**Calculated density of states near the Fermi level and change in volume per atom of point defects in crystals that contain barium**

Consider the 8 point defects in crystals that contain barium in the table below, whose density of states near the Fermi level and change in volume per atom have been obtained from PBE calculations run in GPAW 26.7.0.

\begin{tabular}{lrrrr}
\hline
crystal & crystal structure & defect & DOS within 0.4 eV of the Fermi level (states/eV per atom) & change in volume (\%) \\
\hline
BaCuRuAs2 & I-4m2 & Ca-doped, cell of 25 atoms & 0.76 & -2.3 \\
BaGa4Cu3 & P4/mmm & 16.7\% Co & 0.52 & -1.7 \\
BaHfCCl & R3m & 14.3\% Sr & 0.36 & -0.8 \\
BaHfAl4 & F-43m & Zr-doped, cell of 24 atoms & 0.61 & 0.2 \\
BaSi2 & CdI2 type & K-doped, cell of 27 atoms & 0.33 & 0.3 \\
BaCaSi4 & P2/m & Rb-doped, cell of 24 atoms & 0.22 & 0.9 \\
BaGa2H2 & P-3m1 & F-doped, cell of 30 atoms & 0.08 & 1.9 \\
BaNaP6 & Cm & Ta-doped, cell of 32 atoms & 0.29 & 2.2 \\
\hline
\end{tabular}

- The density of states near the Fermi level ranges from 0.08 states/eV per atom for F-doped BaGa2H2 up to 0.76 states/eV per atom for Ca-doped BaCuRuAs2.
- There is a general tendency for the change in volume per atom to be smaller in crystals whose density of states near the Fermi level is higher, even if not every pair follows it.
- A case that runs against it is Zr-doped BaHfAl4, whose density of states near the Fermi level of 0.61 states/eV per atom exceeds the 0.52 states/eV per atom of BaGa4Cu3 with 16.7% Co, while its change in volume per atom of 0.2 % is larger than the value for BaGa4Cu3 with 16.7% Co, -1.7 %.